For 11 crystals that contain tellurium, the table gives the effective hole mass and bulk modulus as calculated with PBEsol in the unnamed plane-wave code. Some of the crystals here exist only on paper, and calculations such as these do not reveal which of them can be made.

```
crystal             hole mass (mₑ)  bulk modulus (GPa)
GaBiTeO6 (P312)              0.620              143.81
Ga2CuAgTe2S2 (C2)            0.130               62.38
MgZnCd2TeS3 (Pm)             0.314               56.18
Zn3In3AsP2Te3 (Cm)           0.188               55.90
LiAgB2Te4 (I-4)              0.317               55.04
LaTeF (P6_3mc)               0.881               54.29
Mg2Zn2TeSe3 (R3m)            0.381               50.19
Mg3TeSeS (P3m1)              0.487               45.06
ZnCd2Te3 (C2)                0.179               43.97
Mg3CdTe4 (Pm)                0.418               37.26
Al2CdTe4 (P-42m)             0.581               33.45
```

No clear connection between effective hole mass and bulk modulus appears among the crystals listed.